# Surface energy, work function and mean nearest-neighbour distance for a set of films with (0001) faces

The table lists 17 films with (0001) faces together with their surface energy, work function and mean nearest-neighbour distance, calculated with PBEsol in GPAW 26.7.0.

| crystal | crystal structure | film | surface energy (J/m²) | work function (eV) | mean nearest-neighbour distance (Å) |
|---|---|---|---|---|---|
| Au(0001) | P6_3/mmc | 4.8 Å | 0.9 | 5.63 | 2.8884 |
| Rh(0001) | hcp | 19.5 Å | 2.3 | 5.35 | 2.6594 |
| CoNi2(0001) | P-3m1 | 18.0 Å | 2.2 | 5.03 | 2.4375 |
| Cu(0001) | hcp | 4.1 Å | 1.6 | 4.85 | 2.5140 |
| Ni3Sn(0001) | P6_3/mmc | 6.3 Å | 1.7 | 4.81 | 2.5264 |
| GaRu3(0001) | P6_3/mmc | 8.6 Å | 1.9 | 4.80 | 2.5946 |
| Mo3Sn(0001) | P6_3/mmc | 9.3 Å | 1.6 | 4.65 | 2.6633 |
| Te(0001) | P3_221 | 21.8 Å | 0.5 | 4.56 | 2.8758 |
| Ti(0001) | hcp | 13.7 Å | 2.2 | 4.51 | 2.7526 |
| TaSiGe(0001) | P3_212 | 11.1 Å | 2.3 | 4.32 | 2.5900 |
| InC(0001) | P6_3/mmc | 10.0 Å | 0.5 | 4.31 | 2.2183 |
| MoSi2(0001) | P6_222 | 11.0 Å | 2.3 | 4.31 | 2.5010 |
| GaAs(0001) | R-3m | 20.0 Å | 1.3 | 4.30 | 2.4741 |
| W4Mo(0001) | R-3m | 9.1 Å | 3.9 | 4.25 | 2.5742 |
| TiTa2(0001) | P-3m1 | 11.3 Å | 2.9 | 3.85 | 2.6778 |
| YGa3(0001) | P6_3/mmc | 9.0 Å | 1.2 | 3.69 | 2.7995 |
| BaSn3(0001) | P6_3/mmc | 8.1 Å | 0.6 | 3.56 | 3.1794 |

The work function ranges from 3.56 eV for BaSn3(0001) to 5.63 eV for Au(0001). No systematic dependence of the work function on the mean nearest-neighbour distance can be discerned among the crystals listed.